# Films that contain manganese: work function and net spin moment per atom

The work function and net spin moment per atom of 9 films that contain manganese were calculated with the unnamed code at the r2SCAN level and are collected in the table. The crystal structures had been relaxed beforehand with PBEsol.

| crystal | crystal structure | film | work function (eV) | net moment per atom (μB) |
|---|---|---|---|---|
| Mn3Co3Br2F10(100) | – | 10 Å, Br at the surface | 5.3 | 1.3 |
| MnPt3(111) | Cu3Au type | 11.2 Å | 5.2 | 1.2 |
| MnFeCo4(001) | – | 8 Å, Mn at the surface | 4.8 | 2.2 |
| MnCoNiPd(110) | – | 8 Å, Co at the surface | 4.7 | 1.7 |
| Mn2IrGe(110) | F-43m | 6.2 Å | 4.7 | 2.0 |
| MnSi(001) | P2_13 | 4.5 Å | 4.4 | 1.3 |
| Mn3Co3H2F10(100) | – | 10 Å, H at the surface | 4.3 | 1.3 |
| CaMnBi2(100) | P4/nmm | 4.5 Å | 3.8 | 1.1 |
| BaMn2P2(101) | I4/mmm | 3.6 Å | 3.7 | 1.4 |

We see no obvious link between net spin moment per atom and work function in this set.